Given below: surface energy, band gap and electron affinity of 11 films with (11-20) faces that contain selenium. All values were calculated with PBE, using Quantum ESPRESSO 7.5.

```
crystal            crystal structure    film  surface energy (J/m²)  band gap (eV)  electron affinity (eV)
AgSnSe2(11-20)                  R-3m   8.1 Å                  0.272            0.4                    4.67
ZnHgSeS(11-20)                   R3m   8.3 Å                  0.206            1.1                    4.60
Cd5SeS4(11-20)                   R3m   8.5 Å                  0.316            1.6                    4.37
ZnHgTeSe(11-20)                  R3m   6.6 Å                  0.113            1.1                    4.20
Cd5Se2S3(11-20)                  R3m   6.4 Å                  0.332            1.6                    4.19
Cd5Te2Se2S(11-20)                R3m   4.5 Å                  0.169            1.9                    3.72
MgZnSe2(11-20)                  P3m1   8.3 Å                  0.318            2.3                    3.69
Zn5TeSe2S2(11-20)                R3m   4.0 Å                  0.186            2.7                    3.19
Mg5Se2S3(11-20)                  R3m   6.2 Å                  0.511            2.9                    3.15
Pb2SeS(11-20)                   R-3m   4.3 Å                  0.176            1.7                    3.14
Ca2Zn2SeS3(11-20)               P3m1  10.4 Å                  0.279            2.3                    2.78
```

Range of the electron affinity: from 2.78 eV for Ca2Zn2SeS3(11-20) to 4.67 eV for AgSnSe2(11-20). In most cases, the crystal with the larger band gap has the smaller electron affinity. Counterexample: MgZnSe2(11-20) and Pb2SeS(11-20). Band gap: 2.3 eV and 1.7 eV. Electron affinity: 3.69 eV and 3.14 eV. So MgZnSe2(11-20) has the larger band gap and yet the larger electron affinity.